### Density and longitudinal speed of sound of crystals that contain lead

For 18 crystals that contain lead, we calculated the density and longitudinal speed of sound. The calculations used MACE-MPA-0 and were carried out in MACE 0.3.16.

| crystal | structure | density (g/cm³) | longitudinal speed of sound (km/s) |
|---|---|---|---|
| PbSb2O6 | P-31m | 6.6 | 4.7 |
| Pb4Se3S | Pm-3m | 7.7 | 3.1 |
| PtPbTeS | R3m | 9.6 | 2.7 |
| SnPb2TeS2 | C2/c | 6.8 | 3.1 |
| Sn3PbS4 | R-3m | 5.6 | 3.9 |
| Li2PbAsN | P4/mmm | 6.3 | 3.9 |
| La2MgPb | P6_3/mmc | 6.7 | 2.8 |
| YPbPTe | P4/mmm | 6.5 | 3.7 |
| SrSn2PbO6 | Fm-3m | 7.5 | 5.6 |
| HfTaPb2O6 | Fm-3m | 10.3 | 4.8 |
| MgSnPb2Te4 | P2/m | 6.8 | 3.1 |
| ZnCoCu4Pb2Se8 | Amm2 | 6.1 | 3.2 |
| Mg4SiPbO8 | F-43m | 4.9 | 7.0 |
| HfTiPb2O6 | Amm2 | 8.8 | 4.2 |
| ZrSnPb2O6 | P4/mmm | 8.3 | 5.5 |
| Ba3ZrPb2O9 | P4/mmm | 7.3 | 5.2 |
| SiSn2Pb7 | R3m | 7.4 | 2.3 |
| ZrTi2Pb3O9 | Cmm2 | 7.1 | 4.0 |

At the top of the density scale sits HfTaPb2O6, with 10.3 g/cm³. At the bottom sits Mg4SiPbO8, with 4.9 g/cm³. There is no clear link between the longitudinal speed of sound and the density in these crystals.